For 16 crystals that contain silver, the maximum zone-centre phonon frequency without LO shift and minimum optical phonon frequency given here were computed with PET-MAD-S 1.6, using UPET.

| crystal | structure | max. phonon at Γ, no LO shift (cm⁻¹) | min. optical phonon at Γ (cm⁻¹) |
|---|---|---|---|
| InAgAu | half-Heusler | 130.87 | 106 |
| Ga4Ag3 | Amm2 | 196.43 | -33 |
| AlGaAg2Te4 | I-4 | 294.43 | 35 |
| Al2CuAg | P-6m2 | 286.77 | 67 |
| Ag2HgGe | F-43m | 97.90 | 31 |
| NaAlAg3 | P6/mmm | 302.15 | 56 |
| NbAg7 | Im-3m | 181.69 | -49 |
| Ag3Pd3Sn2 | Pmm2 | 177.44 | 62 |
| Ag2BrCl | P4/nmm | 184.87 | 11 |
| AlAgW2O8 | C2/c | 878.74 | 67 |
| Sc3AgAs2Te2 | P-4m2 | 282.83 | 16 |
| AlAgSeS | R3m | 541.24 | 46 |
| CuAg5Sb2 | Pmm2 | 145.24 | 33 |
| Cs2ScAgCl6 | P4/mmm | 360.28 | 37 |
| AgMo | Cmmm | 183.61 | 57 |
| CuAg5Sn2 | Pm | 162.07 | 61 |

No crystal here exceeds InAgAu in minimum optical phonon frequency, and none falls below NbAg7, whose value of -49 cm⁻¹ compares with 106 cm⁻¹ for InAgAu. Whatever the maximum zone-centre phonon frequency without LO shift, the minimum optical phonon frequency varies without any evident dependence on it in this set. The crystals NbAg7 and AgMo have nearly the same maximum zone-centre phonon frequency without LO shift, 181.69 cm⁻¹ and 183.61 cm⁻¹, but their minimum optical phonon frequency differs clearly, at -49 cm⁻¹ and 57 cm⁻¹. Some frequencies in the table are listed with a negative sign. These are imaginary frequencies, and their presence means that the structure is not stable as given. Whether every one of these crystals can be synthesised is not something these calculations reveal, and some are known only as hypothetical structures.